Results for crystals of space group Pm-3m: minimum optical phonon frequency, elastic constant C11, density of states near the Fermi level and elastic constant C44

Below are the minimum optical phonon frequency, elastic constant C11, density of states near the Fermi level and elastic constant C44 of 10 crystals of space group Pm-3m, all calculated with PBEsol using VASP.

```
crystal  min. optical phonon at Γ (cm⁻¹)  C11 (GPa)  DOS within 0.2 eV of the Fermi level (states/eV per atom)  C44 (GPa)
Mg3GaAs                             -110       81.2                                                       0.58        8.6
Sc3BBi                               112      195.1                                                       0.53       57.2
Y3PbC                                 90      185.3                                                       0.44       57.3
Hf3VN4                               136      642.4                                                       0.45      132.6
Sc3NbN4                              227      526.5                                                       0.20      168.8
ZrV3C4                               176      596.5                                                       0.55      171.9
HfV3C4                               176      627.6                                                       0.53      176.7
Hf3NbC4                              160      583.6                                                       0.20      183.8
NbV3C4                               215      699.1                                                       0.54      189.7
Ti4C3N                               295      580.5                                                       0.22      194.1
```

Of the crystals in the table, Ti4C3N has the highest minimum optical phonon frequency, at 295 cm⁻¹, and Mg3GaAs has the lowest minimum optical phonon frequency, at -110 cm⁻¹. Where the minimum optical phonon frequency is higher, the elastic constant C44 is mostly higher too.

Against this trend, Sc3NbN4 has an elastic constant C44 of 168.8 GPa, which is lower than the 183.8 GPa of Hf3NbC4, although its minimum optical phonon frequency of 227 cm⁻¹ is higher than the 160 cm⁻¹ of Hf3NbC4. The mean minimum optical phonon frequency is 219 cm⁻¹ for the 3 crystals that contain nitrogen and 117 cm⁻¹ for all other crystals in the table. Where the table shows a negative frequency, I read it as an imaginary one. It tells me that the structure, as built, is not stable.